# Calculated ionisation energy and band gap of films that contain indium

Listed below are 13 films that contain indium together with their ionisation energy and band gap. Each value is the result of an r2SCAN calculation performed in VASP 6.6.1.

```
crystal,crystal structure,film,ionisation energy (eV),band gap (eV)
NbInO4(001),P2/c,7.7 Å,6.9,3.08
InSb(110),zinc blende,6.9 Å,4.8,0.45
InI(100),Cmcm,4.7 Å,5.6,2.38
In3Sb2As(100),I-4m2,4.5 Å,5.0,1.12
InP(11-20),wurtzite,8.3 Å,5.6,1.86
Al2InN3(110),Cmc2_1,14.7 Å,5.5,2.10
YScInN3(010),Imm2,7.1 Å,3.9,1.60
InN(110),zinc blende,12.5 Å,5.3,0.47
ScInO3(11-20),R3m,3.4 Å,5.9,2.60
Al2InSb3(100),Imm2,8.9 Å,5.0,1.07
InGaZnO4(11-20),R3m,8.3 Å,6.2,1.85
Al2GaInSb2P2(010),Cm,10.4 Å,4.8,1.03
AlGaInAs3(11-20),P3m1,8.3 Å,5.4,1.45
```

At the two ends of the range in ionisation energy are YScInN3(010), with 3.9 eV, and NbInO4(001), with 6.9 eV. Crystals with a larger band gap tend to have a higher ionisation energy as well, although the relation is not strict. The tendency does not hold for YScInN3(010) and InN(110): with 1.60 eV the band gap of YScInN3(010) is larger than the 0.47 eV of InN(110), while the ionisation energy of YScInN3(010), 3.9 eV, is lower than that of InN(110), 5.3 eV. The mean ionisation energy is 6.3 eV for the 3 crystals that contain oxygen and 5.1 eV for all other crystals in the table.